Computed lattice parameter a and density for crystals of space group R-3m that contain germanium

Below are 6 crystals of space group R-3m that contain germanium. Their lattice parameter a and density were calculated with optB88-vdW. The program was CP2K.

<table>
<tr><th>crystal</th><th>a (Å)</th><th>density (g/cm³)</th></tr>
<tr><td>HfGeN2</td><td>3.26</td><td>8.92</td></tr>
<tr><td>ZrGeN2</td><td>3.30</td><td>5.97</td></tr>
<tr><td>GeSnN2</td><td>3.36</td><td>6.66</td></tr>
<tr><td>Si4Ge</td><td>3.91</td><td>2.92</td></tr>
<tr><td>SiGe</td><td>3.97</td><td>3.78</td></tr>
<tr><td>Ge2TeSe</td><td>4.19</td><td>5.62</td></tr>
</table>

Ge2TeSe has the largest lattice parameter a, with 4.19 Å. HfGeN2 has the smallest, with 3.26 Å. Compare the density with the lattice parameter a. Where the density is higher, the lattice parameter a tends to be smaller. Compare Ge2TeSe with Si4Ge. Ge2TeSe has a density of 5.62 g/cm³, Si4Ge one of 2.92 g/cm³. Still, Ge2TeSe has a larger lattice parameter a, with 4.19 Å against 3.91 Å. Split the table into two groups. The 3 crystals that contain nitrogen have a mean lattice parameter a of 3.31 Å. The rest have a mean of 4.02 Å.